This table covers 11 crystals of space group R-3m that contain selenium. Its columns hold the shear modulus, transverse speed of sound and minimum optical phonon frequency, which we obtain from SevenNet-0 calculations in SevenNet 0.13.0.

<table>
<tr><th>crystal</th><th>shear modulus (GPa)</th><th>transverse speed of sound (km/s)</th><th>min. optical phonon at Γ (cm⁻¹)</th></tr>
<tr><td>Ge2SeS</td><td>32.45</td><td>2.573</td><td>-134.35</td></tr>
<tr><td>LiSbSe2</td><td>16.84</td><td>1.827</td><td>-33.41</td></tr>
<tr><td>SnPb4Se3S2</td><td>20.15</td><td>1.662</td><td>11.90</td></tr>
<tr><td>Pb7Se3S4</td><td>21.16</td><td>1.669</td><td>20.10</td></tr>
<tr><td>Rb2PbSeSO6</td><td>9.47</td><td>1.434</td><td>25.81</td></tr>
<tr><td>Mg6ZnSe7</td><td>27.39</td><td>2.504</td><td>30.27</td></tr>
<tr><td>TiSn3Se8</td><td>11.20</td><td>1.450</td><td>30.33</td></tr>
<tr><td>Rb2ZnSeSO6</td><td>7.36</td><td>1.322</td><td>38.68</td></tr>
<tr><td>Eu2TeSe</td><td>20.49</td><td>1.768</td><td>61.91</td></tr>
<tr><td>Eu2SeO</td><td>21.15</td><td>1.688</td><td>62.56</td></tr>
<tr><td>Zr2SeN</td><td>61.92</td><td>2.970</td><td>116.04</td></tr>
</table>

Zr2SeN has the highest shear modulus in the table, 61.92 GPa, and Rb2ZnSeSO6 has the lowest shear modulus, 7.36 GPa. The transverse speed of sound and the shear modulus mostly go up together in this table. LiSbSe2 and Pb7Se3S4 break the tendency. The transverse speed of sound is higher for LiSbSe2 (1.827 km/s, against 1.669 km/s), while the shear modulus is lower for LiSbSe2 (16.84 GPa, against 21.16 GPa). The mean shear modulus comes to 12.66 GPa for the 3 crystals that contain oxygen, against 26.45 GPa for the rest. Read the negative entries in the table as imaginary frequencies. Wherever one appears, the structure is unstable as given.